## The work function, surface energy, mean nearest-neighbour distance and density of states near the Fermi level of films with (110) faces from calculation

The work function, surface energy, mean nearest-neighbour distance and density of states near the Fermi level reported here for 9 films with (110) faces are calculated values. I obtained them with PBEsol, as implemented in GPAW, and list them in the table.

| crystal | crystal structure | film | work function (eV) | surface energy (J/m²) | mean nearest-neighbour distance (Å) | DOS within 0.2 eV of the Fermi level (states/eV per atom) |
|---|---|---|---|---|---|---|
| IrO2(110) | Pa-3 | 6.9 Å | 5.3 | 2.2 | 1.929 | 0.60 |
| TaC(110) | rock salt | 11.0 Å | 4.2 | 3.6 | 2.172 | 0.37 |
| Cu(110) | fcc | 13.9 Å | 4.5 | 1.9 | 2.488 | 0.29 |
| CoNiW2(110) | Pmmm | 8.6 Å | 5.2 | 3.0 | 2.531 | 0.99 |
| LuAlNiRe(110) | F-43m | 4.4 Å | 3.1 | 1.3 | 2.534 | 0.95 |
| WGe2(110) | I4/mmm | 7.0 Å | 4.5 | 1.9 | 2.576 | 0.63 |
| Li2GaAu(110) | F-43m | 6.5 Å | 3.8 | 1.0 | 2.590 | 0.38 |
| TiAl2Cu(110) | P4/mmm | 6.0 Å | 4.3 | 1.6 | 2.595 | 0.79 |
| TiCu2Au(110) | P4/mmm | 6.7 Å | 4.5 | 1.5 | 2.599 | 0.89 |

The calculated mean nearest-neighbour distance is smallest for IrO2(110), with 1.929 Å, and largest for TiCu2Au(110), with 2.599 Å. I observe a general tendency for the surface energy to be lower in crystals whose mean nearest-neighbour distance is larger, with some exceptions. The trend breaks down for TiAl2Cu(110) relative to LuAlNiRe(110). Its mean nearest-neighbour distance is larger, at 2.595 Å against 2.534 Å, but its surface energy is higher, at 1.6 J/m² against 1.3 J/m². I also find the opposite behaviour for TiCu2Au(110) and Li2GaAu(110), where the larger mean nearest-neighbour distance belongs to TiCu2Au(110) (2.599 Å, compared with 2.590 Å for Li2GaAu(110)) but the surface energy of TiCu2Au(110), 1.5 J/m², is higher than the 1.0 J/m² obtained for Li2GaAu(110). Although the mean nearest-neighbour distance is almost equal for CoNiW2(110) (2.531 Å) and LuAlNiRe(110) (2.534 Å), the surface energy is 3.0 J/m² for the former and 1.3 J/m² for the latter.